How crystals that contain silicon differ in formation energy, density of states near the Fermi level, net spin moment per atom and degree of spin polarisation near the Fermi level

Here are 17 crystals that contain silicon, with their formation energy, density of states near the Fermi level, net spin moment per atom and degree of spin polarisation near the Fermi level as calculated with LDA using VASP.

```json
[
  {"crystal": "MnCo2Si (Heusler)", "formation energy (eV/atom)": -0.43, "DOS within 0.2 eV of the Fermi level (states/eV per atom)": 0.42, "net moment per atom (μB)": 1.2, "degree of spin polarisation (%)": 40.82},
  {"crystal": "Fe2SiO4 (I-42m)", "formation energy (eV/atom)": -1.82, "DOS within 0.2 eV of the Fermi level (states/eV per atom)": 0.73, "net moment per atom (μB)": 1.1, "degree of spin polarisation (%)": 81.05},
  {"crystal": "FeCoRuSi (F-43m)", "formation energy (eV/atom)": -0.33, "DOS within 0.2 eV of the Fermi level (states/eV per atom)": 0.70, "net moment per atom (μB)": 1.1, "degree of spin polarisation (%)": 46.68},
  {"crystal": "FeCoRhSi (F-43m)", "formation energy (eV/atom)": -0.34, "DOS within 0.2 eV of the Fermi level (states/eV per atom)": 1.49, "net moment per atom (μB)": 1.0, "degree of spin polarisation (%)": 66.39},
  {"crystal": "FeCoIrSi (F-43m)", "formation energy (eV/atom)": -0.29, "DOS within 0.2 eV of the Fermi level (states/eV per atom)": 1.33, "net moment per atom (μB)": 1.0, "degree of spin polarisation (%)": 65.61},
  {"crystal": "MnFeCoSi (F-43m)", "formation energy (eV/atom)": -0.36, "DOS within 0.2 eV of the Fermi level (states/eV per atom)": 1.03, "net moment per atom (μB)": 0.9, "degree of spin polarisation (%)": 35.73},
  {"crystal": "Fe2Pd4SiGe (P4/mmm)", "formation energy (eV/atom)": -0.24, "DOS within 0.2 eV of the Fermi level (states/eV per atom)": 1.05, "net moment per atom (μB)": 0.7, "degree of spin polarisation (%)": 67.26},
  {"crystal": "Fe2Ni4SiGe (P4/mmm)", "formation energy (eV/atom)": -0.28, "DOS within 0.2 eV of the Fermi level (states/eV per atom)": 1.19, "net moment per atom (μB)": 0.6, "degree of spin polarisation (%)": 58.75},
  {"crystal": "FeNiPt2Si2 (R-3m)", "formation energy (eV/atom)": -0.26, "DOS within 0.2 eV of the Fermi level (states/eV per atom)": 0.59, "net moment per atom (μB)": 0.5, "degree of spin polarisation (%)": 41.73},
  {"crystal": "Fe4Si3Pb (R3)", "formation energy (eV/atom)": -0.18, "DOS within 0.2 eV of the Fermi level (states/eV per atom)": 1.04, "net moment per atom (μB)": 0.5, "degree of spin polarisation (%)": 47.62},
  {"crystal": "NiMoSi (half-Heusler)", "formation energy (eV/atom)": -0.01, "DOS within 0.2 eV of the Fermi level (states/eV per atom)": 1.48, "net moment per atom (μB)": 0.3, "degree of spin polarisation (%)": 7.13},
  {"crystal": "CoNiPt2Si2 (R-3m)", "formation energy (eV/atom)": -0.24, "DOS within 0.2 eV of the Fermi level (states/eV per atom)": 0.78, "net moment per atom (μB)": 0.3, "degree of spin polarisation (%)": 55.27},
  {"crystal": "CoNiSi (half-Heusler)", "formation energy (eV/atom)": -0.12, "DOS within 0.2 eV of the Fermi level (states/eV per atom)": 1.34, "net moment per atom (μB)": 0.2, "degree of spin polarisation (%)": 39.99},
  {"crystal": "Ce2SiGe (Pmn2_1)", "formation energy (eV/atom)": -0.60, "DOS within 0.2 eV of the Fermi level (states/eV per atom)": 2.93, "net moment per atom (μB)": 0.2, "degree of spin polarisation (%)": 36.76},
  {"crystal": "Co2Si (antifluorite)", "formation energy (eV/atom)": -0.29, "DOS within 0.2 eV of the Fermi level (states/eV per atom)": 1.39, "net moment per atom (μB)": 0.1, "degree of spin polarisation (%)": 17.45},
  {"crystal": "CoRuSiGe (Pmn2_1)", "formation energy (eV/atom)": -0.43, "DOS within 0.2 eV of the Fermi level (states/eV per atom)": 0.62, "net moment per atom (μB)": 0.1, "degree of spin polarisation (%)": 6.77},
  {"crystal": "Co3RuSi4 (R3)", "formation energy (eV/atom)": -0.70, "DOS within 0.2 eV of the Fermi level (states/eV per atom)": 0.73, "net moment per atom (μB)": 0.0, "degree of spin polarisation (%)": 8.24}
]
```

By and large, the larger the net spin moment per atom, the higher the degree of spin polarisation near the Fermi level. MnCo2Si and Fe2Pd4SiGe go against this tendency. MnCo2Si has the larger net spin moment per atom (1.2 μB against 0.7 μB), yet its degree of spin polarisation near the Fermi level is lower than that of Fe2Pd4SiGe: 40.82 % compared with 67.26 %.

Likewise, the net spin moment per atom of MnFeCoSi is larger than that of CoNiPt2Si2, 0.9 μB compared with 0.3 μB, and still its degree of spin polarisation near the Fermi level is lower: 35.73 % for MnFeCoSi, 55.27 % for CoNiPt2Si2. The 9 crystals that contain iron have a mean net spin moment per atom of 0.8 μB, the others one of 0.3 μB.